Here are 9 crystals that contain indium, each with its density of states near the Fermi level, maximum atomic spin moment and degree of spin polarisation near the Fermi level. The numbers come from calculations with PW91, run in FLEUR. The crystal structures were relaxed beforehand with PBE.

```
crystal   structure  DOS within 0.2 eV of the Fermi level (states/eV per atom)  max. spin moment of an atom (μB)  degree of spin polarisation (%)
InNi3    Cu3Au type                                                       1.06                               0.2                             44.5
In2Fe3         R-3m                                                       0.93                               2.2                             49.4
InFe3    Cu3Au type                                                       0.51                               2.4                             57.2
CrInCN       P4/mmm                                                       0.50                               2.7                             51.5
MnInNi2     Heusler                                                       0.69                               3.5                             34.5
InCoNi     P6_3/mmc                                                       1.25                               0.8                             47.2
InFePd6      P4/mmm                                                       0.72                               3.3                             15.2
InCo4Ge       P-6m2                                                       1.75                               1.3                             64.6
Mn3InC        Pm-3m                                                       1.10                               1.9                             45.8
```

The maximum atomic spin moment is largest for MnInNi2 (3.5 μB) and smallest for InNi3 (0.2 μB). Look down the table, and a pattern appears. A larger maximum atomic spin moment generally goes with a lower density of states near the Fermi level. The tendency does not hold for MnInNi2 and CrInCN. Of the two, MnInNi2 has the larger maximum atomic spin moment, at 3.5 μB compared with 2.7 μB. But its density of states near the Fermi level of 0.69 states/eV per atom is higher than the 0.50 states/eV per atom of CrInCN.